# Crystals of three elements and their bulk modulus and elastic constant C33

For 15 crystals of three elements we ran SevenNet-0 calculations in SevenNet. The table shows the resulting bulk modulus and elastic constant C33.

```
crystal	bulk modulus (GPa)	C33 (GPa)
Sc4AgPb (P-6m2)	70.03	110
Mn5Ni4Pt (P4/mmm)	159.68	178
ScTi6Sn6 (P6/mmm)	85.37	127
MnFeNi6 (P4/mmm)	171.50	221
Mg5HgO6 (P-6m2)	115.90	166
Ta2SeC (P-6m2)	248.17	503
Mn2BiSb (P-6m2)	49.79	95
Al4AsP3 (R-3m)	114.08	180
Mn2FeNi9 (P4/mmm)	175.02	230
GaInS3 (P6_3/mmc)	68.05	93
Hf2TiN2 (R3m)	170.68	209
LiGaS2 (I-42d)	38.67	60
Ti4TeSe3 (P-6m2)	86.25	191
Y2AlN3 (P6_3mc)	126.21	152
Co3IrSi4 (R3)	205.10	326
```

On the whole, a higher elastic constant C33 goes with a higher bulk modulus in this table. Expect some exceptions. Not every pair follows this. For Ti4TeSe3 the elastic constant C33 is 191 GPa and the bulk modulus is 86.25 GPa. For Y2AlN3 they are 152 GPa and 126.21 GPa. So the higher elastic constant C33 here comes with the lower bulk modulus. Among these crystals, Ta2SeC has the highest elastic constant C33 (503 GPa) and LiGaS2 the lowest (60 GPa).